## Defect formation energy and density of states near the Fermi level for a set of hafnium vacancies

In this example we computed the defect formation energy and density of states near the Fermi level of 14 hafnium vacancies. Every calculation used PBEsol and was run in the unnamed code.

| crystal | crystal structure | defect | defect formation energy (eV) | DOS within 0.4 eV of the Fermi level (states/eV per atom) |
|---|---|---|---|---|
| HfNi2Si2 | I4/mmm | Hf vacancy, cell of 24 atoms | 4.09 | 0.59 |
| HfB2 | P6/mmm | Hf vacancy, cell of 53 atoms | 2.41 | 0.12 |
| Hf8C5 | R-3m | Hf vacancy (4-fold site), cell of 25 atoms | 5.16 | 0.51 |
| ZrHfTiN3 | Imm2 | Hf vacancy, cell of 29 atoms | 3.01 | 0.29 |
| Hf6C5 | C2/m | Hf vacancy (site 1 of 2), cell of 32 atoms | 5.85 | 0.27 |
| HfTa2Si6 | C222 | Hf vacancy, cell of 35 atoms | 4.05 | 0.28 |
| HfP | P6_3/mmc | Hf vacancy, cell of 31 atoms | 3.64 | 0.32 |
| HfRu | Cmmm | Hf vacancy, −2% biaxial strain in the (110) plane, cell of 31 atoms | 2.50 | 0.30 |
| Hf4BN3 | Pm-3m | Hf vacancy (next to 6 N), cell of 31 atoms | 3.21 | 0.20 |
| HfN | rock salt | Hf vacancy, cell of 31 atoms | -1.16 | 0.29 |
| ZrHfN2 | Pm | Hf vacancy (site 3 of 3), cell of 23 atoms | 3.03 | 0.26 |
| Hf3P2 | Pnma | Hf vacancy (site 1 of 3), cell of 39 atoms | 3.08 | 0.47 |
| HfMoCN | P3m1 | Hf vacancy, cell of 35 atoms | 3.05 | 0.33 |
| Hf3TiC4 | C2/m | Hf vacancy (site 2 of 2), cell of 31 atoms | 9.35 | 0.27 |

We looked for a trend between the density of states near the Fermi level and the defect formation energy and did not find one in this table. The density of states near the Fermi level was highest for the Hf vacancy in HfNi2Si2 at 0.59 states/eV per atom and lowest for the Hf vacancy in HfB2 at 0.12 states/eV per atom.